The table lists the mean nearest-neighbour distance and surface energy of 8 films that contain lanthanum, calculated with PET-MAD-S 1.6 in UPET 0.3.1.

| crystal | crystal structure | film | mean nearest-neighbour distance (Å) | surface energy (J/m²) |
|---|---|---|---|---|
| LaVN2F2(110) | Imma | 10.7 Å | 1.88 | 0.686 |
| LaRh2B2C(100) | I4/mmm | 5.8 Å | 1.91 | 1.969 |
| Th3LaZn2(110) | Fmm2 | 4.8 Å | 2.95 | 1.084 |
| SrLaBi(100) | I4/mmm | 9.8 Å | 3.35 | 0.666 |
| LaIrSi3(100) | I4mm | 4.3 Å | 2.52 | 1.308 |
| LaAl2Ge2(11-20) | P-3m1 | 6.4 Å | 2.63 | 1.031 |
| LaCuSO(11-20) | P-6m2 | 8.0 Å | 2.18 | 0.253 |
| LaZnAgAs2(11-20) | P3m1 | 8.6 Å | 2.61 | 0.754 |

The surface energy is highest for LaRh2B2C(100), at 1.969 J/m², and lowest for LaCuSO(11-20), at 0.253 J/m². The surface energy does not follow the mean nearest-neighbour distance in any clear way here. The mean nearest-neighbour distance hardly separates LaVN2F2(110) (1.88 Å) from LaRh2B2C(100) (1.91 Å). Their surface energies, 0.686 J/m² and 1.969 J/m², are clearly apart.